The table below lists the minimum optical phonon frequency and net spin moment per atom of 9 crystals of space group C2/m, calculated with PBEsol in the unnamed plane-wave code.

```
crystal     min. optical phonon at Γ (cm⁻¹)  net moment per atom (μB)
Ba3IrO6                                68.1                     0.292
Al2CoRh                               149.4                     0.161
Fe4Ni3                                -67.6                     1.663
CoCuAg2                               101.6                     0.411
GdGaO3                                101.0                     1.400
TaCo5                                 136.3                     0.828
Ta2MnCrW2                             102.7                     0.127
V3MoO8                               -132.4                     0.315
Mg2CuHg3O6                            -34.0                     0.083
```

There is no clear tendency between net spin moment per atom and minimum optical phonon frequency among these crystals. The 3 crystals that contain cobalt have a mean minimum optical phonon frequency of 129.1 cm⁻¹, the others one of 6.3 cm⁻¹.

Read any negative frequency in the table as an imaginary frequency. It tells you the structure is not stable in this form.